This table reports calculated maximum gap near the Fermi level, defect formation energy and outward shift of the neighbours for 9 point defects in crystals that contain gallium. All values come from LDA calculations performed in CP2K.

| crystal | crystal structure | defect | max. gap near the Fermi level (eV) | defect formation energy (eV) | mean outward shift of neighbours (Å) |
|---|---|---|---|---|---|
| Ga2Cd3O6 | R3m | O vacancy (site 2 of 6), cell of 32 atoms | 0.51 | 1.8 | -0.3 |
| GaIn3Se3S | P3m1 | Se vacancy (site 1 of 3), cell of 31 atoms | 0.44 | 2.1 | -0.3 |
| GaAlAs2 | Cm | As vacancy (site 4 of 4), cell of 35 atoms | 0.45 | 3.7 | -0.2 |
| Al6GaSb2As5 | R3m | As-on-Sb antisite (next to 4 Al), cell of 42 atoms | 0.24 | -0.8 | -0.1 |
| Ga3InSe4 | P3m1 | Se vacancy (site 2 of 4), cell of 31 atoms | 0.34 | 3.1 | -0.1 |
| Ga2AsP | P-4m2 | P-on-As antisite, cell of 32 atoms | 1.05 | -0.2 | -0.1 |
| AlGaSbP | R3m | Ga-on-Al antisite, cell of 28 atoms | 0.27 | 0.4 | 0.0 |
| GaInS2 | P-6m2 | Ga vacancy, cell of 31 atoms | 0.32 | 3.3 | 0.1 |
| Ga2SeS | P6_3mc | Se-on-Ga antisite (next to 1 Ga and 3 Se), −1.5% biaxial strain in the (0001) plane, cell of 32 atoms | 0.51 | 2.4 | 0.2 |

- With a maximum gap near the Fermi level of 1.05 eV, the P-on-As antisite in Ga2AsP stands at the top of the set. The As-on-Sb antisite in Al6GaSb2As5 stands at the bottom, with 0.24 eV.
- Within this set, the maximum gap near the Fermi level offers no reliable guide to the outward shift of the neighbours.
- The mean maximum gap near the Fermi level is 0.32 eV for the 3 entries that contain aluminium and 0.53 eV for all other entries.

Only neutral defects are considered, and the energies refer to exchange of atoms with the pure elements.